Point defects in crystals that contain selenium: distance to the site's neighbours and change in volume per atom

This entry holds the distance to the site's neighbours and change in volume per atom of 11 point defects in crystals that contain selenium, as calculated with MACE-MPA-0 in MACE.

```
crystal      crystal structure                      defect  mean distance to neighbours (Å)  change in volume (%)
Zn8Se3S5                  P3m1                     6.67% P                             2.32                  0.37
MgAlInSe4                  I-4  Ge-doped, cell of 56 atoms                             2.43                 −0.19
PtSnSe                   P2_13   P-doped, cell of 24 atoms                             2.44                 −2.20
HgCdSe2                 Pmn2_1                    12.5% Al                             2.46                 −0.95
Cd3Hg2Se2S3                R3m   P-doped, cell of 40 atoms                             2.51                  0.13
Cu2ZnSnSe4               I-42m  Na-doped, cell of 32 atoms                             2.71                  0.24
Ge4Te3Se                Pmc2_1                    12.5% Sb                             2.73                  1.90
Mg2Cd2Te3Se                 C2                    5.56% Sb                             2.76                  0.38
MnSe                 NiAs type  Ag-doped, cell of 36 atoms                             2.82                  0.84
Pb4Se3S                 P4/mmm                    12.5% Au                             3.04                  0.41
CuBiSeO                 P4/nmm  Br-doped, cell of 32 atoms                             3.15                  2.01
```

Broadly, a larger change in volume per atom comes with a larger distance to the site's neighbours in this table, although the pattern is not strict. Zn8Se3S5 with 6.67% P and HgCdSe2 with 12.5% Al go against this tendency. Zn8Se3S5 with 6.67% P has the larger change in volume per atom (0.37 % against −0.95 %), yet its distance to the site's neighbours is smaller (2.32 Å against 2.46 Å). The change in volume per atom is largest for Br-doped CuBiSeO, with 2.01 %, and smallest for P-doped PtSnSe, with −2.20 %.